For 6 crystals of four elements, we worked out the volume per atom, minimum optical phonon frequency, maximum zone-centre phonon frequency without LO shift and formation energy. The method was PBE, and the program was VASP. The table shows the values.

```
crystal    structure  volume per atom (Å³)  min. optical phonon at Γ (cm⁻¹)  max. phonon at Γ, no LO shift (cm⁻¹)  formation energy (eV/atom)
YTaN2F2        P-4m2                  12.5                             45.0                                   585                       -2.17
Sr2TiSnO6     P4/mbm                  13.0                           -160.0                                   749                       -2.68
Ga2InBSb4       P3m1                  28.5                             29.6                                   506                        0.16
Sr2HfTiO6       Pmm2                  13.4                           -171.1                                   750                       -3.26
BaMgTeSe         R3m                  31.6                             69.8                                   209                       -1.37
HfTiSi2O8      I-4m2                  10.5                            141.0                                  1024                       -2.98
```

Ga2InBSb4 has the highest formation energy in the table, at 0.16 eV/atom. Sr2HfTiO6 has the lowest formation energy, at -3.26 eV/atom. Crystals with a higher maximum zone-centre phonon frequency without LO shift mostly have a lower formation energy. This is a trend, not a strict rule. Ga2InBSb4 and BaMgTeSe go against this trend. The maximum zone-centre phonon frequency without LO shift of Ga2InBSb4 is higher (506 cm⁻¹ against 209 cm⁻¹). But its formation energy is higher (0.16 eV/atom against -1.37 eV/atom). 3 crystals in the table contain oxygen. Their mean formation energy is -2.97 eV/atom. The other crystals have a mean formation energy of -1.13 eV/atom. Some frequencies in the table are negative. These are imaginary frequencies. They show that the structure is not stable in this form.